This table gathers calculated shear modulus and mean nearest-neighbour distance for 9 crystals of space group P4/mmm. The calculations were done in Quantum ESPRESSO with LDA.

| crystal | shear modulus (GPa) | mean nearest-neighbour distance (Å) |
|---|---|---|
| Li5GaTeN2 | 25 | 2.06 |
| Li5InTeN2 | 26 | 2.11 |
| LaSn2Pb | 31 | 3.35 |
| SrCaS2 | 40 | 2.87 |
| Ca2SeS | 41 | 2.84 |
| BaGaO2F | 89 | 2.13 |
| Mg3ZnO4 | 119 | 2.08 |
| Nb2CN | 198 | 2.19 |
| RhIr | 216 | 2.67 |

The largest mean nearest-neighbour distance belongs to LaSn2Pb (3.35 Å). The smallest mean nearest-neighbour distance belongs to Li5GaTeN2 (2.06 Å). We see no clear link between the mean nearest-neighbour distance and the shear modulus among these crystals.